For 17 crystals that contain cadmium, the table gives the formation energy and mean nearest-neighbour distance. These values come from calculations with PBEsol, carried out in VASP 6.6.1. The column for mean atomic mass is determined by the formula alone, not by the calculations.

```
crystal        structure  mean atomic mass (u)  formation energy (eV/atom)  mean nearest-neighbour distance (Å)
ZnCd3Au4            R-3m                 148.8                     -0.0894                                2.872
RbCd6Au4           P-6m2                 140.7                     -0.1692                                2.848
Cd2HgTe3          Cmc2_1                 134.7                     -0.2925                                2.812
Cd4HgTe5            P3m1                 128.8                     -0.3219                                2.814
Mg2CdHg3Te6           C2                 127.4                     -0.4004                                2.801
Cd3Te2Se              Cm                 111.9                     -0.4308                                2.724
CdSn2TeSe2          C2/c                 105.9                     -0.3804                                2.888
Cd5Te2Se3            R3m                 105.4                     -0.4706                                2.670
Zn3Cd3Te4S2           Pm                  92.3                     -0.4336                                2.536
MnCdSe2               Cm                  81.3                     -0.4127                                2.519
Mg3Zn2Cd4Se9          Cm                  75.8                     -0.7955                                2.520
CdPbO3               R32                  73.5                     -1.0126                                2.197
AlCd                R-3m                  69.7                      0.1087                                2.948
CdSn3O4            Pm-3m                  66.6                     -0.9384                                2.479
MgCdSeS       I2_12_12_1                  61.9                     -0.9452                                2.503
Mg3CdSeS3            R3m                  45.1                     -1.1686                                2.475
CdTiO3              Imma                  41.7                     -2.3264                                2.004
```

The mean nearest-neighbour distance and the formation energy tend to move together. A larger mean nearest-neighbour distance usually comes with a higher formation energy, but not in every case. The tendency does not always hold. For Cd5Te2Se3 the mean nearest-neighbour distance is 2.670 Å, for MnCdSe2 it is 2.519 Å. The formation energy of Cd5Te2Se3 is -0.4706 eV/atom, which is lower than the -0.4127 eV/atom of MnCdSe2. The mean nearest-neighbour distance spans from 2.004 Å for CdTiO3 up to 2.948 Å for AlCd.